# Films with (110) faces: calculated minimum direct gap, electron affinity, mean nearest-neighbour distance and ionisation energy

For 8 films with (110) faces, the minimum direct gap, electron affinity, mean nearest-neighbour distance and ionisation energy were calculated with PBE+D4. The program used was CP2K 2026.2. The table below shows the results.

```
crystal        crystal structure                     film  minimum direct gap (eV)  electron affinity (eV)  mean nearest-neighbour distance (Å)  ionisation energy (eV)
KCl(110)               CsCl type                   13.6 Å                      4.3                   1.183                               3.2621                     5.4
SrCaSbI(110)              P4/mmm                   13.2 Å                      0.4                   3.170                               3.1820                     3.6
Cd3TeSe2(110)                  –  13 Å, Te at the surface                      0.9                   4.313                               2.6563                     5.2
CdSe(110)            zinc blende                    8.7 Å                      1.4                   4.350                               2.6185                     5.8
In5As2P3(110)                  –  10 Å, As at the surface                      0.9                   3.818                               2.5549                     4.7
InP(110)                       –   10 Å, P at the surface                      1.1                   4.038                               2.5406                     5.1
GaP(110)             zinc blende                   11.5 Å                      1.8                   4.204                               2.3406                     5.3
CaSO4(110)                 F-43m                    9.0 Å                      3.9                   2.633                               1.6053                     6.6
```

In general, the ionisation energy is higher where the minimum direct gap is larger, although there are exceptions. KCl(110) and CdSe(110) do not follow this tendency. KCl(110) has the larger minimum direct gap (4.3 eV against 1.4 eV), but its ionisation energy is lower (5.4 eV against 5.8 eV). The minimum direct gap is largest for KCl(110), at 4.3 eV, and smallest for SrCaSbI(110), at 0.4 eV.